# Crystals that contain sodium compared by minimum direct gaps

Take 8 crystals that contain sodium. Their minimum direct gaps were worked out with LDA in GPAW, and that is what the table shows. All crystal structures had been relaxed with r2SCAN before these calculations were run. The mean atomic mass is just the formula worked out, not something the calculations produce.

| crystal | structure | mean atomic mass (u) | minimum direct gap (eV) |
|---|---|---|---|
| NaHF2 | R-3m | 15.5 | 6.9 |
| NaCO2 | P2_1/c | 16.7 | 3.3 |
| Na6SbAsO8 | P23 | 28.9 | 2.6 |
| Na3In2CoO6 | C2/m | 37.8 | 1.1 |
| Rb2NaRhF6 | Fm-3m | 41.1 | 1.8 |
| NaAuH2S2 | Pm | 47.7 | 1.0 |
| K5NaSe3 | P-62m | 50.6 | 1.0 |
| NaSn2BiO6 | P4mm | 56.5 | 1.8 |

Looking across the table, a larger minimum direct gap tends to come with a lower mean atomic mass. Compare NaSn2BiO6 with NaAuH2S2. The minimum direct gap is larger for NaSn2BiO6 (1.8 eV against 1.0 eV), but the mean atomic mass of NaSn2BiO6 is higher (56.5 u against 47.7 u). Whether all of these crystals can be made is not something this kind of calculation shows, and some of them exist only on paper.